Calculated data: mean nearest-neighbour distance and surface energy of 11 films with (110) faces. Method: SevenNet-l3i5. Program: SevenNet 0.13.0.

```
crystal        crystal structure    film  mean nearest-neighbour distance (Å)  surface energy (J/m²)
SrCO3(110)                  Pnma   5.6 Å                                 1.52                  0.491
BP(110)              zinc blende  14.4 Å                                 1.94                  1.556
Mg3ZnO4(110)              P4/mmm   6.3 Å                                 2.12                  0.770
BaFe2S3(110)                Cmcm   6.8 Å                                 2.31                  0.191
Fe2NiSi(110)               F-43m   7.9 Å                                 2.39                  1.312
MnNiSb(110)         half-Heusler   4.2 Å                                 2.47                  1.373
AlSb(110)            zinc blende  17.6 Å                                 2.68                  0.474
LiMgPtSn(110)              F-43m   4.5 Å                                 2.72                  0.609
AuPd(110)                 P4/nmm   6.1 Å                                 2.74                  1.160
PbTe(110)              rock salt  11.4 Å                                 3.18                  0.353
BaSe(110)              rock salt  18.9 Å                                 3.24                  0.540
```

Surface energy says little about mean nearest-neighbour distance in this set. No clear pattern shows. The largest mean nearest-neighbour distance is that of BaSe(110), at 3.24 Å. The smallest mean nearest-neighbour distance is that of SrCO3(110), at 1.52 Å.